Crystals that contain aluminium, net spin moment per atom, density of states near the Fermi level and degree of spin polarisation near the Fermi level

Below are 8 crystals that contain aluminium with their net spin moment per atom, density of states near the Fermi level and degree of spin polarisation near the Fermi level. I computed every value in VASP 6.6.1 at the rev-vdW-DF2 level. All structures come from an earlier relaxation with PBEsol, and I used them as they were.

| crystal | structure | net moment per atom (μB) | DOS within 0.2 eV of the Fermi level (states/eV per atom) | degree of spin polarisation (%) |
|---|---|---|---|---|
| La2AlFeO6 | P4/mmm | 0.223 | 0.258 | 59.6 |
| AlCo | R-3m | 0.284 | 0.909 | 19.8 |
| Al6WMo | C2/m | 0.072 | 0.606 | 0.2 |
| Mn4AlGa3 | Pmmm | 1.172 | 0.489 | 27.4 |
| AlCoNiCu | P4mm | 0.401 | 0.901 | 52.8 |
| La2AlRuO6 | P4/mmm | 0.040 | 0.343 | 10.7 |
| AlCoCuRu | P4mm | 0.372 | 1.215 | 35.4 |
| Al5Co2Pt3 | Cmmm | 0.118 | 0.523 | 13.3 |

I find the largest net spin moment per atom for Mn4AlGa3 (1.172 μB) and the smallest net spin moment per atom for La2AlRuO6 (0.040 μB). On the whole, a higher degree of spin polarisation near the Fermi level goes with a larger net spin moment per atom in this table. Compare La2AlFeO6 with Mn4AlGa3. With 59.6 % against 27.4 %, La2AlFeO6 has a higher degree of spin polarisation near the Fermi level, yet its net spin moment per atom of 0.223 μB is smaller than the 1.172 μB of Mn4AlGa3.